### Point defects in crystals that contain tin: change in volume per atom and distance to the site's neighbours

The change in volume per atom and distance to the site's neighbours given here for 13 point defects in crystals that contain tin are computed values. They come from r2SCAN+D3(BJ) calculations carried out with GPAW 26.7.0.

```
crystal     crystal structure                      defect  change in volume (%)  mean distance to neighbours (Å)
Sn4TeS7                  P3m1                      25% Al                  -6.1                           2.4333
NbSnS4                  P-3m1  Ga-doped, cell of 24 atoms                  -3.5                           2.4510
TiSn2Se2S4               P3m1                      25% Al                  -3.2                           2.5170
CuAg11Sn4                Pmm2                      25% Ge                  -2.0                           2.9046
TiSnSe4                  P3m1  As-doped, cell of 24 atoms                  -1.3                           2.5562
TiSnS4                  P-3m1                    6.25% As                  -0.4                           2.5814
SnC                    P6_3mc                       25% N                   0.9                           2.1715
GeSnS4                   P3m1                    6.25% Cl                   1.2                           2.6514
Pt2SnSe6                P-3m1                      25% In                   1.2                           2.7175
TiSn2Se3S3               P3m1                      25% Bi                   1.5                           2.7538
SiSn                     P3m1                    16.7% Al                   1.6                           2.6703
SnSeS                  P2_1/m   I-doped, cell of 24 atoms                   3.7                           3.0424
TiSnSeS3                 P3m1                    16.7% Bi                   4.4                           3.0451
```

The change in volume per atom generally increases with the distance to the site's neighbours. This holds for most, though not necessarily all, of the crystals. An example against the trend is CuAg11Sn4 with 25% Ge. Its distance to the site's neighbours of 2.9046 Å exceeds the 2.6514 Å of GeSnS4 with 6.25% Cl. Its change in volume per atom of -2.0 % is nonetheless smaller than that of GeSnS4 with 6.25% Cl, which is 1.2 %. The change in volume per atom of TiSnSeS3 with 16.7% Bi is the largest in this set, at 4.4 %. At the other end, Sn4TeS7 with 25% Al has a change in volume per atom of -6.1 %.